## Computed mean nearest-neighbour distance, formation energy and density for a set of crystals of space group Cm

Calculations with MACE-MPA-0 in MACE gave the mean nearest-neighbour distance, formation energy and density of 10 crystals of space group Cm, which the table reports. The column of mean atomic mass is derived from the formula alone.

```
crystal       mean nearest-neighbour distance (Å)  mean atomic mass (u)  formation energy (eV/atom)  density (g/cm³)
Al2InN3                                      1.94                    35                       −0.93             4.79
Mg3Zn4O7                                     1.99                    32                       −2.08             4.30
LaSb3O8                                      2.03                    53                       −1.99             6.34
Sc2Ga3InN6                                   2.03                    41                       −0.61             5.98
Ag10P2S8ICl3                                 2.38                    68                       −0.28             4.87
Zn4TeS3                                      2.40                    61                       −0.68             4.49
AlGaAsP                                      2.41                    51                       −0.47             3.80
Al4Ga3As6P                                   2.45                    57                       −0.44             4.09
Al2Ga2InAs5                                  2.49                    68                       −0.37             4.61
SnPb3TeSe3                                   2.99                   138                       −0.49             7.25
```

The mean atomic mass and the formation energy tend to rise together: where the mean atomic mass is higher, the formation energy is mostly higher as well. The tendency does not hold for Zn4TeS3 compared with AlGaAsP. Although the mean atomic mass of Zn4TeS3 is higher, at 61 u against 51 u, its formation energy of −0.68 eV/atom is lower than the −0.47 eV/atom of AlGaAsP. The 3 crystals that contain phosphorus have a mean formation energy of −0.40 eV/atom, the others a mean of −1.02 eV/atom. The formation energy ranges from −2.08 eV/atom for Mg3Zn4O7 to −0.28 eV/atom for Ag10P2S8ICl3.